Listed here are 12 crystals of space group P3m1 together with their elastic constant C12, Debye temperature, longitudinal speed of sound and shear modulus. All values were obtained from PBEsol calculations carried out in VASP.

```
crystal      C12 (GPa)  elastic Debye temperature (K)  longitudinal speed of sound (km/s)  shear modulus (GPa)
CdHg2Te2S        35.08                            148                                2.99                13.68
CaAlAs           35.55                            333                                5.11                27.61
MgCd5Te4Se2      36.02                            165                                3.35                13.33
Mg4TeSe3         37.41                            218                                4.24                13.39
Mg3Cd3Se5S       44.07                            208                                4.04                14.90
AlGeP            48.90                            444                                6.48                46.90
Al5BAs6          51.00                            384                                5.80                39.80
YZnAgP2          58.81                            340                                5.12                42.38
Si4SnC5          99.27                            872                                9.71               152.15
InAuPd2         125.39                            187                                3.69                25.99
LaAlInN3        147.93                            357                                5.62                43.11
InB2N3          168.19                            705                                8.11               108.13
```

Values of the longitudinal speed of sound extend from 9.71 km/s in the case of Si4SnC5 to 2.99 km/s in the case of CdHg2Te2S. Ordered by Debye temperature, the crystals appear in exactly the same sequence as when ordered by longitudinal speed of sound. The 3 crystals that contain cadmium have a mean longitudinal speed of sound of 3.46 km/s, compared with 5.99 km/s for the rest.